Calculated maximum zone-centre phonon frequency without LO shift, Young's modulus and elastic constant C12 of crystals that contain tin

This table contains the maximum zone-centre phonon frequency without LO shift, Young's modulus and elastic constant C12 of 15 crystals that contain tin. All values were obtained from calculations with PET-OMAD-S in UPET 0.3.1.

```
crystal                max. phonon at Γ, no LO shift (cm⁻¹)  Young's modulus (GPa)  C12 (GPa)
Al3Sn (P6_3/mmc)                                     245.77                  22.77         59
GeSnPb4 (P3m1)                                       180.26                  27.51         27
CaSc2Sn2 (P4mm)                                      250.45                  28.61          6
Na2Mg5Sn3 (I4/mmm)                                   260.35                  29.27          9
MgSn2Br6 (P-31m)                                     204.04                  29.65         25
Ge5SnPb4 (I-4)                                       202.96                  39.32         33
YAu2Sn (Heusler)                                     143.13                  42.54         94
SnPb6S7 (R-3)                                        205.65                  65.81         28
Si7Sn3 (R3m)                                         463.16                  81.22         45
CaLi2HfSn4 (P4/mmm)                                  330.91                  84.60         32
HfGeSnC (P3m1)                                       655.43                 109.13         65
Si5Ge4Sn3C4 (P3m1)                                   729.71                 121.60         60
HfPdSn (half-Heusler)                                186.19                 138.40        106
Ta6SnPb (Pm-3)                                       205.45                 143.76        109
ScNi2Sn (Heusler)                                    246.53                 144.03        112
```

A tendency can be observed for the elastic constant C12 to be higher in crystals whose Young's modulus is higher, though not without exceptions. Compared with Al3Sn, MgSn2Br6 has the higher Young's modulus (29.65 GPa against 22.77 GPa) and nevertheless the lower elastic constant C12 (25 GPa against 59 GPa), contrary to the tendency. The highest Young's modulus in the table belongs to ScNi2Sn, at 144.03 GPa, while the lowest is that of Al3Sn, at 22.77 GPa.

The present calculations say nothing about whether each crystal can be synthesised, and certain of them exist only on paper.